**Formation energy and lattice parameter a for crystals of space group P-6 that contain oxygen**

Calculations with PBE in VASP gave the formation energy and lattice parameter a shown here. The table contains 9 crystals of space group P-6 that contain oxygen.

```
crystal  formation energy (eV/atom)  a (Å)
CrWO2                        −0.759   4.85
TiWO2                        −1.372   4.83
HfWO2                        −1.403   4.93
ZrWO2                        −1.420   4.95
ZrMoO2                       −1.624   4.99
ZrCrO2                       −1.821   5.15
ZrNbO2                       −2.123   5.10
ZrTi5O6                      −2.575   5.08
Zr5TiO6                      −2.640   5.27
```

A higher formation energy tends to go with a smaller lattice parameter a. The rule does not hold for every pair. Against the trend, the lattice parameter a of ZrCrO2 is larger than that of ZrTi5O6, at 5.15 Å against 5.08 Å. This holds although the formation energy of ZrCrO2 is higher, at −1.821 eV/atom against −2.575 eV/atom.